## Table of distance to the site's neighbours and change in volume per atom for point defects in crystals that contain tellurium

Each row of the table corresponds to one of 12 point defects in crystals that contain tellurium and gives its distance to the site's neighbours and change in volume per atom. The values were calculated with PBEsol using VASP.

| crystal | crystal structure | defect | mean distance to neighbours (Å) | change in volume (%) |
|---|---|---|---|---|
| Te | P4/mmm | 12.5% Se | 3.057 | -4.097 |
| Zn7HgTe8 | Pm | 7.14% B | 2.390 | -1.599 |
| Cd3TeSeS | P3m1 | Zn-doped, cell of 36 atoms | 2.480 | -1.227 |
| Hg4Te3Se | P-43m | 16.7% Sb | 2.715 | -0.774 |
| CdHgTeSe | Pmm2 | 12.5% Sb | 2.718 | -0.268 |
| Zn6Te5Se | P3m1 | 6.67% Sb | 2.567 | -0.267 |
| AlAgTe2 | P3m1 | Zn-doped, cell of 36 atoms | 2.648 | -0.195 |
| GaIn2Te2Se | P3m1 | Al-doped, cell of 24 atoms | 2.741 | 0.340 |
| Ni3TeO6 | R3 | Fe-doped, cell of 40 atoms | 2.055 | 0.712 |
| ZnTe | P6_422 | 16.7% Bi | 2.757 | 1.039 |
| CdHgTeS | P3m1 | Cl-doped, cell of 32 atoms | 2.902 | 1.939 |
| Zn3HgTe4 | P3m1 | 16.7% Al | 2.665 | 2.030 |

The distances to the site's neighbours do not follow the changes in volume per atom in any clear way across this set. The change in volume per atom is largest for Zn3HgTe4 with 16.7% Al, with 2.030 %, and smallest for Te with 12.5% Se, with -4.097 %.